Calculation record: minimum direct gaps of crystals of space group Pm that contain sulfur

The following table holds the minimum direct gaps of 12 crystals of space group Pm that contain sulfur. The values come from calculations in FLEUR with LDA. Structural relaxation was done in advance, with rev-vdW-DF2. Unlike the other columns, the mean atomic mass comes directly from the formula.

| crystal | minimum direct gap (eV) | mean atomic mass (u) |
|---|---|---|
| Ge3SnS4 | 1.1 | 58 |
| WMo3Te5S3 | 1.0 | 100 |
| Ge3SnSe2S2 | 1.0 | 70 |
| Ge4Se3S | 0.9 | 70 |
| Ge3SnSe3S | 0.8 | 76 |
| Sn2Pb2Se3S | 0.8 | 115 |
| SnPbSeS | 0.8 | 109 |
| Sn4TeSeS2 | 0.7 | 93 |
| Sn4Se3S | 0.7 | 93 |
| Ge2Sn2Te2SeS | 0.5 | 94 |
| Pb4TeSe2S | 0.4 | 143 |
| Pb8Se5S3 | 0.2 | 134 |

Of all entries, Ge3SnS4 has the largest minimum direct gap (1.1 eV) and Pb8Se5S3 the smallest minimum direct gap (0.2 eV). The mean atomic mass and the minimum direct gap tend to move in opposite directions: where the mean atomic mass is higher, the minimum direct gap is mostly smaller. WMo3Te5S3 and Ge3SnSe3S depart from this tendency. The mean atomic mass of WMo3Te5S3 is higher (100 u against 76 u), but its minimum direct gap is larger (1.0 eV against 0.8 eV). Likewise, Sn2Pb2Se3S has a higher mean atomic mass than Ge2Sn2Te2SeS (115 u against 94 u) and still shows a larger minimum direct gap (0.8 eV against 0.5 eV).